Surface energy, work function and mean nearest-neighbour distance across films with (100) faces that contain tin, calculated values

Below are the surface energy, work function and mean nearest-neighbour distance for 7 films with (100) faces that contain tin. All values come from PBEsol calculations that I ran in SIESTA.

| crystal | crystal structure | film | surface energy (J/m²) | work function (eV) | mean nearest-neighbour distance (Å) |
|---|---|---|---|---|---|
| Cu3Sn(100) | Pmmn | 8.7 Å | 1.4 | 4.64 | 2.60 |
| Pt2SiSn(100) | Pmn2_1 | 3.6 Å | 1.2 | 4.32 | 2.46 |
| CuAuSn(100) | I4/mmm | 8.1 Å | 1.2 | 4.37 | 2.64 |
| Ag3Sn(100) | Pmmn | 7.2 Å | 0.9 | 4.41 | 2.93 |
| BaSn(100) | Cmcm | 10.7 Å | 0.9 | 1.54 | 3.21 |
| AuSn2Pb2(100) | Aea2 | 10.4 Å | 0.6 | 3.95 | 2.85 |
| Sn4Pb(100) | I-4m2 | 7.0 Å | 0.5 | 3.97 | 2.96 |

Cu3Sn(100) has the largest work function in the table, at 4.64 eV, and BaSn(100) the smallest work function, at 1.54 eV. Crystals with a larger work function tend to have a higher surface energy as well, though not in every case. I find that Ag3Sn(100) and Pt2SiSn(100) break the tendency. Ag3Sn(100) has the larger work function (4.41 eV to 4.32 eV), while its surface energy, 0.9 J/m², is lower than that of Pt2SiSn(100), 1.2 J/m².